We start with a table of 8 point defects in crystals that contain oxygen. Its columns show the substitution energy and gap between filled and empty levels, each calculated with VASP 6.6.1 at the PBE level.

```
crystal    crystal structure                                                              defect  substitution energy (eV)  gap between filled and empty levels (eV)
ZnO                rock salt                                          Mg-doped, cell of 32 atoms                     −2.91                                       0.8
GaPO4                    I-4                                           V-doped, cell of 30 atoms                     −0.05                                       3.7
Mg3ZnO4               P4/mmm                                          Ga-doped, cell of 32 atoms                      1.12                                       0.0
Cu2O                    Cmme  N-doped, +2.4% biaxial strain in the (110) plane, cell of 24 atoms                      2.48                                       0.0
NaMnO2                  P2/c                                          Cd-doped, cell of 32 atoms                      2.84                                       0.0
KO                     P-62m                                           N-doped, cell of 36 atoms                      3.19                                       0.0
SrHfO3                I4/mcm                                          Pb-doped, cell of 40 atoms                      4.10                                       4.0
Li2TaNbO6                 R3                                          As-doped, cell of 40 atoms                      6.33                                       0.6
```

There is no clear link between the gap between filled and empty levels and the substitution energy among these crystals.

We treat the defects as neutral, and the energies assume that atoms are exchanged with the pure elements.